### Table of Fermi velocity and density of states near the Fermi level for crystals that contain aluminium

Calculated values of the Fermi velocity and density of states near the Fermi level follow for 8 crystals that contain aluminium. The method is LDA, and the program is FLEUR MaX-R8.1. The structures used here are those relaxed with PBEsol. The mean atomic mass is not a calculated result. It follows from the formula.

| crystal | structure | mean Fermi velocity (×10⁵ m/s) | DOS within 0.2 eV of the Fermi level (states/eV per atom) | mean atomic mass (u) |
|---|---|---|---|---|
| TiAlN2 | P-4m2 | 3.04 | 0.6 | 25.72 |
| TiNbAl2 | Pmmm | 3.87 | 0.7 | 48.68 |
| TiAlCu2 | Heusler | 4.85 | 0.4 | 50.49 |
| Al2Ru | CdI2 type | 5.21 | 0.6 | 51.68 |
| MnAl2Ru | P4/mmm | 3.66 | 0.6 | 52.49 |
| AlCuRh | Pmmm | 7.12 | 0.4 | 64.48 |
| TaAl3 | I4/mmm | 3.42 | 0.2 | 65.47 |
| AlSb | Cmcm | 8.41 | 0.3 | 74.37 |

In most cases, a crystal whose mean atomic mass is higher has a lower density of states near the Fermi level. MnAl2Ru and TiAlCu2 run against this tendency. MnAl2Ru has the higher mean atomic mass, 52.49 u against 50.49 u, but its density of states near the Fermi level, 0.6 states/eV per atom, is higher than the 0.4 states/eV per atom of TiAlCu2.